Listed below are 16 crystals of space group P4/mmm with their elastic constant C44, bulk modulus and elastic constant C33. The values were calculated in UPET at the PET-OMat-S level.

| crystal | C44 (GPa) | bulk modulus (GPa) | C33 (GPa) |
|---|---|---|---|
| Ba2MnHgO4 | 9.2 | 27.97 | 16.6 |
| NaCuCl2 | 14.9 | 37.54 | 61.0 |
| CaHfAg2Sn4 | 17.7 | 57.02 | 83.3 |
| LiPd2Bi | 24.6 | 84.81 | 127.8 |
| Sc6AlGaC2 | 78.1 | 97.95 | 214.1 |
| Al4CuPd | 45.6 | 98.75 | 164.1 |
| LaFeSO2 | 29.8 | 121.03 | 216.7 |
| NaNbSO2 | 41.8 | 129.35 | 220.5 |
| FeCo6Pt | 122.8 | 140.13 | 206.8 |
| Fe2SnPbO6 | 73.9 | 141.49 | 218.2 |
| InFePd6 | 73.7 | 146.05 | 184.1 |
| TaAlCu2 | 120.0 | 151.27 | 175.8 |
| RbYMo2O6 | 52.3 | 155.24 | 360.3 |
| Ca2TaVO6 | 66.7 | 164.46 | 347.9 |
| Ti2TaAlRu4 | 98.3 | 211.23 | 386.3 |
| Zr2CN | 145.7 | 231.14 | 485.6 |

The elastic constant C44 ranged from 9.2 GPa for Ba2MnHgO4 to 145.7 GPa for Zr2CN. The bulk modulus tended to follow the elastic constant C44. Crystals whose elastic constant C44 was higher generally showed a higher bulk modulus.

FeCo6Pt and Ca2TaVO6 went against this. With an elastic constant C44 of 122.8 GPa, FeCo6Pt exceeded Ca2TaVO6, at 66.7 GPa, yet the bulk modulus of FeCo6Pt was 140.13 GPa and thus lower than the 164.46 GPa of Ca2TaVO6. A further exception was found for Sc6AlGaC2 and RbYMo2O6: Sc6AlGaC2 had the higher elastic constant C44 (78.1 GPa against 52.3 GPa), yet its bulk modulus was lower than that of RbYMo2O6 (97.95 GPa against 155.24 GPa). Averaged over the 3 crystals that contain tantalum, the elastic constant C44 was 95.0 GPa. For the rest it was 56.2 GPa.